For 20 crystals that contain niobium the table gives densities of states near the Fermi level. The numbers were calculated with PBEsol, run in Quantum ESPRESSO. The mean atomic mass is not a calculated result. It follows directly from the formula.

| crystal | mean atomic mass (u) | DOS within 0.2 eV of the Fermi level (states/eV per atom) |
|---|---|---|
| NbSi4C5 (P3m1) | 26.53 | 0.236 |
| Hf4NbN5 (R-3m) | 87.69 | 0.295 |
| Hf3Nb2N5 (R-3m) | 79.13 | 0.348 |
| ZrHf2NbN4 (Cmmm) | 74.64 | 0.361 |
| HfTi3NbN5 (I4mm) | 48.50 | 0.361 |
| Ta2Nb2CN3 (Cmmm) | 75.22 | 0.375 |
| NbGaS4 (R-3m) | 48.48 | 0.407 |
| TaNbMoP3 (R3) | 77.12 | 0.420 |
| NbWMo2 (Pm) | 117.16 | 0.434 |
| Nb3CrMoN5 (P3m1) | 49.67 | 0.443 |
| Nb2S5 (I4/mmm) | 49.44 | 0.444 |
| NbMo3N4 (P-3m1) | 54.60 | 0.457 |
| Nb3VN4 (R-3m) | 48.21 | 0.582 |
| Nb3Os (Pm-3n) | 117.24 | 0.660 |
| Hf2NbO6 (P-3m1) | 60.65 | 0.683 |
| Nb2Cu (P4/mmm) | 83.12 | 0.699 |
| NbV2N3 (P-3m1) | 39.47 | 0.715 |
| HfNb2C (P6_3/mmc) | 94.08 | 0.999 |
| NbCoCu (Imma) | 71.80 | 1.258 |
| NbRu (CsCl type) | 96.99 | 1.531 |

Knowing the mean atomic mass here tells you little about the density of states near the Fermi level. Looking at density of states near the Fermi level, the range runs from 0.236 states/eV per atom for NbSi4C5 up to 1.531 states/eV per atom for NbRu.